## Crystals that contain indium: computed elastic constant C12 and transverse speed of sound

We calculated the elastic constant C12 and transverse speed of sound of 11 crystals that contain indium. The method was r2SCAN+rVV10, and the program was the unnamed code. The results are in the table.

| crystal | C12 (GPa) | transverse speed of sound (km/s) |
|---|---|---|
| In2SbP (P3m1) | 40.9 | 2.17 |
| In2AsP (P3m1) | 48.2 | 2.42 |
| InCuSe2 (I-42d) | 55.7 | 1.99 |
| In2S3 (R-3c) | 77.1 | 2.39 |
| AlInCu2O4 (P-3m1) | 92.9 | 2.97 |
| InNi (CsCl type) | 126.2 | 2.22 |
| In2O3 (R-3) | 133.5 | 3.08 |
| AlInO3 (cubic perovskite) | 147.9 | 4.06 |
| YAlInN3 (P3m1) | 150.8 | 3.92 |
| YGaInN3 (P3m1) | 159.6 | 3.19 |
| ScInO3 (R-3) | 164.3 | 3.70 |

The highest elastic constant C12 belonged to ScInO3. It came to 164.3 GPa. The lowest belonged to In2SbP, at 40.9 GPa. We saw a tendency in the table. Where the transverse speed of sound was higher, the elastic constant C12 was mostly higher too. In2AsP went against this. Its transverse speed of sound was higher than that of InNi (2.42 km/s against 2.22 km/s). Yet its elastic constant C12 was lower: 48.2 GPa against 126.2 GPa. The mean elastic constant C12 was 134.7 GPa for the 4 crystals that contain oxygen. It was 94.1 GPa for all other crystals.